For 10 point defects in crystals that contain hafnium we ran r2SCAN+D3(BJ) calculations in the unnamed plane-wave code. The table shows the resulting outward shift of the neighbours and gap between filled and empty levels.

```
crystal,crystal structure,defect,mean outward shift of neighbours (Å),gap between filled and empty levels (eV)
HfTe5,Cmcm,"Te vacancy (next to 1 Hf and 5 Te), cell of 35 atoms",-0.1,0.0
HfSn2SeS5,P3m1,"S-on-Se antisite, cell of 36 atoms",0.0,1.2
Hf2SeS3,P3m1,"Se vacancy, cell of 23 atoms",0.0,0.1
ZrHf2Se6,C2/m,"Zr-on-Hf antisite, cell of 27 atoms",0.0,0.7
ZrHfSn4Se4S8,Cm,"S vacancy (site 8 of 8), cell of 35 atoms",0.0,0.7
HfSn3S8,Cm,"S vacancy (site 1 of 8), cell of 23 atoms",0.0,0.0
Hf5Se9S,P3m1,"Se-on-S antisite, cell of 60 atoms",0.0,0.8
ZrHf3S8,C2/m,"Hf vacancy (site 2 of 2), cell of 23 atoms",0.0,1.4
Hf2PtS6,P-3m1,"Hf-on-Pt antisite, cell of 36 atoms",0.2,1.1
Hf3Se5S,Cm,"Se vacancy (site 1 of 5), cell of 26 atoms",0.3,0.0
```

Taking only the 3 crystals that contain zirconium, the mean gap between filled and empty levels comes to 0.9 eV. The rest of the table gives 0.5 eV. Sorting by gap between filled and empty levels does not bring any clear order into outward shift of the neighbours for this set.